### Calculated effective hole mass and band gap of crystals of three elements

For 9 crystals of three elements, we calculated effective hole mass and band gap with PBEsol in CP2K 2026.2. The results are in the table. Before the calculations, the structures were relaxed with r2SCAN.

| crystal | structure | hole mass (mₑ) | band gap (eV) |
|---|---|---|---|
| ScIn5N6 | R3 | 0.28 | 0.54 |
| MgZrN2 | P3m1 | 0.54 | 2.20 |
| Y2Br3N | Ibam | 0.61 | 2.69 |
| Si2SnN4 | Imma | 0.66 | 1.78 |
| LuAlO3 | R-3c | 0.96 | 3.22 |
| YAlO3 | Imma | 0.97 | 4.32 |
| Y3NbO7 | Cmcm | 1.96 | 2.88 |
| SrNiO3 | P6_3/mmc | 3.16 | 1.05 |
| MoSnO5 | Pmc2_1 | 4.11 | 1.28 |

The band gap is largest for YAlO3, with 4.32 eV, and smallest for ScIn5N6, with 0.54 eV. We see no clear link between the band gap and the effective hole mass here.